Energy above the bulk, layer spacing and mean nearest-neighbour distance of sheets that contain tin

Using SevenNet-0+D3(BJ) in SevenNet, we calculated the energy above the bulk, layer spacing and mean nearest-neighbour distance of 12 sheets that contain tin, and the results are listed below.

| crystal | form | energy above the bulk (J/m²) | layer spacing (Å) | mean nearest-neighbour distance (Å) |
|---|---|---|---|---|
| GeSn2Se6 | 3 layers | 0.304 | 6.188 | 2.61 |
| ZrSnSe3S | 2 layers | 0.335 | 5.885 | 2.65 |
| SnSeS | 3 layers | 0.335 | 5.681 | 2.64 |
| Hf2SnS6 | 2 layers | 0.377 | 5.756 | 2.55 |
| GeSn3Se7S | 2 layers | 0.313 | 5.951 | 2.63 |
| Sn3PbO4 | 2 layers | 0.490 | 4.841 | 2.23 |
| BaSnF4 | 2 layers | 0.215 | 10.857 | 2.35 |
| SnSe2 | 4 layers | 0.338 | 5.832 | 2.73 |
| Sn2SeS3 | 2 layers | 0.303 | 5.913 | 2.60 |
| ZrSnS4 | 4 layers | 0.357 | 5.669 | 2.57 |
| SnS2 | 4 layers | 0.297 | 5.844 | 2.58 |
| ZnSnSe2 | 3 layers | 0.351 | 7.630 | 2.56 |

For energy above the bulk, the extremes are Sn3PbO4 (0.490 J/m²), with the highest value, and BaSnF4 (0.215 J/m²), with the lowest value. There is a general tendency for the energy above the bulk to be lower in crystals whose layer spacing is larger. Exceptions exist. Take ZnSnSe2: its layer spacing, 7.630 Å, is larger than that of SnS2, 5.844 Å. Yet its energy above the bulk, 0.351 J/m², is higher than that of SnS2, 0.297 J/m².